**Density and minimum direct gap of crystals that contain gold**

Here we look at 11 crystals that contain gold. For each one, r2SCAN calculations in VASP 6.6.1 gave the density and minimum direct gap shown in the table.

```
crystal	structure	density (g/cm³)	minimum direct gap (eV)
RbAuSe	Cmcm	6.06	2.4
CsAuSe	Cmcm	6.13	2.3
AgAu3Bi4O8	Imm2	9.57	1.8
Ga2CuAuO4	P-6m2	8.35	1.8
InAuO2	R-3m	9.63	1.3
ScAuF4	R-3m	6.54	1.0
AlGa2Au3O6	C2/m	10.04	0.9
CsAuI3	I4/mmm	5.51	0.8
CsAuCl3	I4/mmm	4.76	0.8
Au2MoO4	spinel	8.83	0.7
NaAu2Br2Cl	P3m1	7.18	0.3
```

The minimum direct gap does not follow the density in any clear way here. Start with the extremes: the minimum direct gap is largest for RbAuSe, at 2.4 eV, and smallest for NaAu2Br2Cl, at 0.3 eV.

These calculations say nothing about whether each crystal can actually be made. Some exist only on paper.